**Computed work function and surface energy, films that contain sulfur**

For 10 films that contain sulfur, the work function and surface energy below were calculated with r2SCAN in the unnamed code.

\begin{tabular}{lrrrr}
\hline
crystal & crystal structure & film & work function (eV) & surface energy (J/m²) \\
\hline
MgNb2S4(100) & Pnnm & 14.3 Å & 4.667 & 1.60 \\
Ni3S2(0001) & R32 & 4.8 Å & 5.398 & 1.44 \\
ThS(110) & rock salt & 10.0 Å & 2.997 & 1.32 \\
MgHgS2(110) & P4/mmm & 13.6 Å & 4.952 & 0.33 \\
NbS(10-10) & NiAs type & 16.9 Å & 4.058 & 0.85 \\
NiS(11-20) & R3m & 14.1 Å & 5.467 & 0.67 \\
Sc6As2S(110) & C2/m & 3.5 Å & 2.939 & 1.43 \\
Ti2SeS(11-20) & P-6m2 & 11.5 Å & 3.838 & 1.08 \\
YbS(001) & rock salt & 14.1 Å & 2.493 & 0.66 \\
CeS(110) & rock salt & 16.1 Å & 2.357 & 1.33 \\
\hline
\end{tabular}

MgNb2S4(100) has the highest surface energy in the table, 1.60 J/m². MgHgS2(110) has the lowest surface energy, 0.33 J/m². Here the work function does not follow the surface energy in any clear pattern.